Debye temperature, shear modulus and density of states near the Fermi level, computed for crystals that contain selenium

This table covers 6 crystals that contain selenium. Their Debye temperature, shear modulus and density of states near the Fermi level were calculated with PBEsol using GPAW 26.7.0.

| crystal | structure | elastic Debye temperature (K) | shear modulus (GPa) | DOS within 0.2 eV of the Fermi level (states/eV per atom) |
|---|---|---|---|---|
| Hg4TeSe3 | Cmmm | 169.2 | 21.42 | 0.517 |
| ZnHgTeSe | R3m | 171.1 | 16.85 | 0.504 |
| NiSe | zinc blende | 172.3 | 11.23 | 0.970 |
| Pb3Se2S | P-3m1 | 214.3 | 31.22 | 0.326 |
| MnSe | NiAs type | 295.4 | 34.17 | 0.791 |
| MnSe | rock salt | 311.8 | 37.89 | 0.595 |

Crystals with a higher Debye temperature tend to have a higher shear modulus as well. NiSe runs against this tendency: its Debye temperature of 172.3 K is higher than that of Hg4TeSe3 (169.2 K), yet its shear modulus, 11.23 GPa, is lower than the 21.42 GPa of Hg4TeSe3. In this set the Debye temperature is highest for MnSe (rock salt) (311.8 K) and lowest for Hg4TeSe3 (169.2 K).